### Work function and density of states near the Fermi level in a set of films with (0001) faces

This table reports calculated work function and density of states near the Fermi level for 8 films with (0001) faces. The calculations were made with PW91 in SIESTA. The geometry of each crystal comes from a prior relaxation with PBEsol.

```
crystal,crystal structure,film,work function (eV),DOS within 0.2 eV of the Fermi level (states/eV per atom)
Al3Ni2(0001),–,"10 Å, Al at the surface",3.9,0.24
Al2InNi2(0001),–,"10 Å, In at the surface",3.7,0.35
TiAl2Ni2(0001),–,"10 Å, Ti at the surface",1.8,0.53
TaSi2(0001),P6_422,4.4 Å,4.2,0.60
GaFe3(0001),P6_3/mmc,8.2 Å,4.6,0.71
FeCoPt(0001),–,"12 Å, Pt at the surface",5.1,0.72
CoIr2(0001),CdI2 type,12.7 Å,5.3,1.30
Ti(0001),hcp,11.5 Å,4.0,1.41
```

A larger work function usually goes together with a higher density of states near the Fermi level in this table. Al3Ni2(0001) does not fit this tendency: its work function is larger than that of TiAl2Ni2(0001) (3.9 eV against 1.8 eV), yet its density of states near the Fermi level is lower (0.24 states/eV per atom against 0.53 states/eV per atom). Of the crystals in the table, Ti(0001) has the highest density of states near the Fermi level (1.41 states/eV per atom) and Al3Ni2(0001) the lowest (0.24 states/eV per atom).